### A table of formation energy, elastic constant C11, Young's modulus and minimum optical phonon frequency for crystals of space group I4mm

Using UPET at the PET-OMat-S level, the formation energy, elastic constant C11, Young's modulus and minimum optical phonon frequency were worked out for 10 crystals of space group I4mm, as the table shows.

```
crystal    formation energy (eV/atom)  C11 (GPa)  Young's modulus (GPa)  min. optical phonon at Γ (cm⁻¹)
Mn2Fe2Co                       0.0459     227.25                 218.51                              162
CoIrRuSi6                     -0.3980     206.07                 107.03                               97
CoIrRu                         0.0686     504.58                 415.15                              139
CoNiPd                         0.0250     316.54                 212.36                              137
BaGa3Cu                       -0.3473      87.00                  69.72                               71
Al6CoCuMo                     -0.0495     124.23                  88.90                              101
HfTaWC3                       -0.4729     523.18                 436.20                              104
HfTi2C2N                      -1.1938     464.79                 423.60                              177
AlCoCu                        -0.2088     201.22                 176.36                              197
HfTiVN3                       -1.5300     461.24                 344.66                              136
```

At one end of the range was HfTaWC3, with an elastic constant C11 of 523.18 GPa. At the other was BaGa3Cu, with 87.00 GPa. Crystals with a higher Young's modulus mostly had a higher elastic constant C11 as well. Not every pair followed this tendency. Mn2Fe2Co had the higher Young's modulus (218.51 GPa against 212.36 GPa for CoNiPd), yet its elastic constant C11 was lower: 227.25 GPa against 316.54 GPa. For the 3 crystals that contain copper, the average elastic constant C11 was 137.48 GPa. The remaining crystals averaged 386.24 GPa.